15 crystals that contain lutetium, Young's modulus and heat capacity at 300 K. All values calculated with PBEsol in VASP.

```
crystal        structure  Young's modulus (GPa)  isobaric heat capacity at 300 K (J/(K·mol of atoms))
LuPd           CsCl type                  111.4                                                  25.5
LuInCu2          Heusler                  121.2                                                  25.1
LuRu2Sn          Heusler                  198.1                                                  24.9
LuRh2        cubic Laves                  210.1                                                  24.7
LuMg3Sc2           P-3m1                   69.4                                                  24.6
LuNi2        cubic Laves                  158.3                                                  24.6
LuPdSb      half-Heusler                  129.2                                                  24.5
LuY3Pt4Sb4         P-43m                  139.1                                                  24.4
LuPtSi              Pnma                  185.1                                                  23.9
Lu3PbC             Pm-3m                  167.4                                                  23.4
LuRu2Si2          I4/mmm                  204.8                                                  22.4
LuBi2IO4          P4/mmm                  109.7                                                  21.9
LuBSe3              R-3c                   64.2                                                  21.9
LuTi3N4            Pm-3m                  447.4                                                  19.8
LuBO3               R-3c                  173.7                                                  16.5
```

Of the crystals listed, LuPd has the highest heat capacity at 300 K and LuBO3 the lowest. The data show no clear dependence of Young's modulus on heat capacity at 300 K.